### Mean nearest-neighbour distance and density in a set of crystals that contain gallium

All of the numbers in the following table come from calculations with r2SCAN+D4, run in the unnamed plane-wave code. They give the mean nearest-neighbour distance and density of 16 crystals that contain gallium.

| crystal | structure | mean nearest-neighbour distance (Å) | density (g/cm³) |
|---|---|---|---|
| GaN | rock salt | 2.101 | 7.495 |
| Ga3AlN4 | C2/m | 2.062 | 6.733 |
| GaAgO2 | P3m1 | 1.926 | 6.623 |
| Ga2O3 | R-3c | 1.920 | 6.510 |
| AlGaIn2O6 | Cm | 1.940 | 6.314 |
| Ga2O3 | R-3 | 1.903 | 6.229 |
| GaN | zinc blende | 1.941 | 6.173 |
| Zn2GaNO2 | Cmc2_1 | 1.913 | 5.886 |
| Ga2Te5 | I4/m | 2.700 | 5.820 |
| GaIn2As3 | P3m1 | 2.538 | 5.517 |
| ZnAlGaO4 | Imma | 1.927 | 5.480 |
| GaAlAs2 | P3m1 | 2.445 | 4.533 |
| Ga2SeS | P-6m2 | 2.391 | 4.493 |
| Al2Ga2SiO8 | C2/m | 1.768 | 4.463 |
| MgAlGaSe4 | I-4 | 2.422 | 4.114 |
| Li3Al2GaO6 | C2/m | 1.955 | 4.065 |

The density and the mean nearest-neighbour distance do not seem to follow each other in any clear way for the crystals listed. If we sort the table by density, GaN (rock salt) comes out on top with 7.495 g/cm³, and Li3Al2GaO6 sits at the bottom with 4.065 g/cm³.